For 16 crystals of space group P3m1, the formation energy and density listed here come from calculations with PET-OMat-S, carried out in UPET. One column stands apart: the mean atomic mass is read off the formula, not obtained from the calculations.

\begin{tabular}{lrrr}
\hline
crystal & formation energy (eV/atom) & mean atomic mass (u) & density (g/cm³) \\
\hline
InAu2SnSb & -0.124 & 150 & 9.865 \\
NiPt & -0.024 & 127 & 15.611 \\
Zn5Hg3Te8 & -0.337 & 122 & 6.280 \\
Cd6TeSe5 & -0.589 & 100 & 5.356 \\
LuCuIN & -0.847 & 95 & 7.817 \\
NiCuAg & 0.171 & 77 & 9.457 \\
Zn4Se3S & -0.727 & 66 & 4.838 \\
Ga3InAsP3 & -0.323 & 61 & 4.443 \\
TiRu3CN3 & 0.140 & 51 & 7.980 \\
ZnS & -0.820 & 49 & 4.004 \\
Si5SnPbC5 & 0.215 & 44 & 5.119 \\
Al3As2P & -0.521 & 44 & 3.202 \\
Al3GaIn2N6 & -0.706 & 39 & 5.122 \\
CaTiN2 & -1.188 & 29 & 3.726 \\
Si7SnC8 & -0.053 & 26 & 3.821 \\
AlGa2B3N6 & -0.641 & 24 & 4.538 \\
\hline
\end{tabular}

Al3As2P has the lowest density in the table (3.202 g/cm³), and NiPt the highest (15.611 g/cm³). As a rule, crystals with a higher mean atomic mass here also have a higher density, though the pattern is not without exceptions. Al3As2P and AlGa2B3N6 go against the tendency: Al3As2P has the higher mean atomic mass of the two (44 u against 24 u), while its density is lower (3.202 g/cm³ against 4.538 g/cm³). The atoms of Al3As2P are heavier than those of AlGa2B3N6, yet Al3As2P comes out less dense. This is entirely down to the room they occupy, a volume per atom of 22.6 Å³ as opposed to 8.6 Å³ for AlGa2B3N6. The same kind of departure appears for Ga3InAsP3 and Al3GaIn2N6. Here Ga3InAsP3 is the crystal with the higher mean atomic mass, at 61 u rather than 39 u, but its density, 4.443 g/cm³, is lower than the 5.122 g/cm³ of Al3GaIn2N6. Why is Ga3InAsP3 less dense than Al3GaIn2N6 when its atoms are heavier? Because they are packed less tightly, at 23.0 Å³ per atom against 12.5 Å³, and the extra space outweighs the extra mass.